The table lists the ionisation energy, band gap and electron affinity of 17 films that contain cadmium, calculated with LDA in SIESTA 5.4.2. A prior PBE relaxation fixes the structures used here.

```
crystal,crystal structure,film,ionisation energy (eV),band gap (eV),electron affinity (eV)
MgCd3HgTe5(100),Imm2,4.7 Å,5.548,1.89,3.66
MgCdTe2(11-20),P3m1,9.3 Å,5.784,2.01,3.78
Cd2HgTe2Se(010),Imm2,4.6 Å,5.503,1.69,3.81
ZnCdSb4(110),F222,4.6 Å,4.230,0.24,3.99
Zn4CdSe5(100),I-4m2,8.2 Å,5.846,1.71,4.14
CdHgS2(11-20),P3m1,6.3 Å,6.168,1.78,4.38
Y4CdAs4S(11-20),R3m,9.0 Å,4.470,1.07,3.40
MgCd2Te3(11-20),P3m1,9.3 Å,5.688,1.69,4.00
CdAs(001),Pbca,12.3 Å,4.677,0.36,4.31
ZrCdSeC(11-20),P3m1,8.0 Å,4.683,0.84,3.84
CdSiO3(100),C2/m,6.7 Å,7.412,2.20,5.22
Zn3Cd3TeSe3S2(10-10),P31m,6.3 Å,5.920,2.08,3.85
Zn4CdS5(100),I-4m2,5.9 Å,6.066,2.12,3.94
Cd2SeS(11-20),P3m1,4.3 Å,6.301,2.38,3.92
HfCdO3(001),C2/m,14.1 Å,6.508,2.46,4.04
Zn3Cd2SeS4(11-20),R3m,4.0 Å,6.361,2.62,3.74
ZnCd4Te5(100),Imm2,6.9 Å,5.413,1.57,3.84
```

The band gap ranges from 0.24 eV for ZnCdSb4(110) up to 2.62 eV for Zn3Cd2SeS4(11-20). A higher ionisation energy usually goes with a larger band gap in this set. Zn4CdSe5(100) and MgCd3HgTe5(100) go the other way. Zn4CdSe5(100) has the higher ionisation energy, 5.846 eV against 5.548 eV, and still its band gap is smaller, 1.71 eV against 1.89 eV. MgCdTe2(11-20) and CdHgS2(11-20) form another counterexample. CdHgS2(11-20) carries the higher ionisation energy of the two, 6.168 eV to 5.784 eV, yet CdHgS2(11-20) ends up with a smaller band gap, 1.78 eV versus 2.01 eV.